The following table gives the band gap and volume per atom of 11 crystals of three elements. The values are results of r2SCAN+rVV10 calculations carried out in VASP. Unlike the other quantities, the mean atomic mass requires no calculation beyond the formula.

| crystal | structure | band gap (eV) | mean atomic mass (u) | volume per atom (Å³) |
|---|---|---|---|---|
| MgH2O2 | P-3m1 | 5.28 | 11.66 | 7.7 |
| BAsN2 | R3m | 1.58 | 28.44 | 12.2 |
| InBN2 | Pmm2 | 0.47 | 38.41 | 12.3 |
| Ni2RuSi6 | I4/mmm | 0.00 | 43.00 | 13.5 |
| ReMo3Se8 | Imm2 | 0.00 | 92.15 | 20.7 |
| Si2GeC | P-6m2 | 0.00 | 35.20 | 20.8 |
| BeSnAs2 | I-42d | 0.95 | 69.39 | 22.1 |
| W2Te3S | Cm | 0.96 | 130.42 | 24.5 |
| MgSn5S6 | P4mm | 0.36 | 67.52 | 25.0 |
| Hg2TeS | P-4m2 | 0.00 | 140.21 | 30.2 |
| AlIn3Sb4 | P3m1 | 0.47 | 107.31 | 33.3 |

Sorting the table by volume per atom shows the mean atomic mass increasing for the most part. Si2GeC and Ni2RuSi6 do not fit the pattern. With 20.8 Å³, Si2GeC has a larger volume per atom than Ni2RuSi6 with 13.5 Å³, yet the mean atomic mass of Si2GeC (35.20 u) is lower than that of Ni2RuSi6 (43.00 u). The same holds for MgSn5S6 relative to ReMo3Se8. Its volume per atom is larger (25.0 Å³ against 20.7 Å³), while its mean atomic mass is lower (67.52 u against 92.15 u). A mean volume per atom of 26.6 Å³ is found for the 3 crystals that contain sulfur, and of 17.8 Å³ for the rest. For ReMo3Se8 and Si2GeC the volume per atom is nearly equal (20.7 Å³, 20.8 Å³), while the mean atomic mass differs markedly (92.15 u, 35.20 u). The largest volume per atom belongs to AlIn3Sb4 (33.3 Å³) and the smallest to MgH2O2 (7.7 Å³).